**Ionisation energy and electron affinity for a set of films that contain germanium**

This file holds ionisation energy and electron affinity for 11 films that contain germanium. The values come from LDA calculations run in SIESTA. The structures used here come from an earlier relaxation with PBE.

| crystal | crystal structure | film | ionisation energy (eV) | electron affinity (eV) |
|---|---|---|---|---|
| GeO2(001) | rutile | 7.3 Å | 7.22 | 7.015 |
| In2Ge2O7(110) | C2/m | 5.3 Å | 7.56 | 6.241 |
| ZnGeO3(11-20) | R-3 | 5.0 Å | 7.37 | 5.478 |
| Ga2Ge2O7(001) | C2/c | 13.9 Å | 7.58 | 5.085 |
| Si3GeC2(100) | C2 | 15.2 Å | 4.89 | 4.864 |
| GeSe2(110) | I-42d | 12.9 Å | 6.09 | 4.716 |
| GeSn(0001) | R-3m | 7.2 Å, H-capped | 4.67 | 4.617 |
| Si2Ge5C3(11-20) | R3m | 6.9 Å | 4.72 | 4.543 |
| Ge4Se5S3(100) | C2 | 15.3 Å | 5.83 | 4.532 |
| Si2GeC(11-20) | P3m1 | 6.9 Å | 4.53 | 4.441 |
| MgGeN2(100) | Pna2_1 | 8.3 Å | 4.96 | 3.728 |

Crystals with a larger electron affinity mostly have a higher ionisation energy as well. There are exceptions. GeO2(001) is an exception. Its electron affinity is larger than that of Ga2Ge2O7(001) (7.015 eV against 5.085 eV). Yet its ionisation energy is lower: 7.22 eV against 7.58 eV. Among these crystals, the electron affinity of GeO2(001) is largest, at 7.015 eV. The electron affinity of MgGeN2(100) is smallest, at 3.728 eV.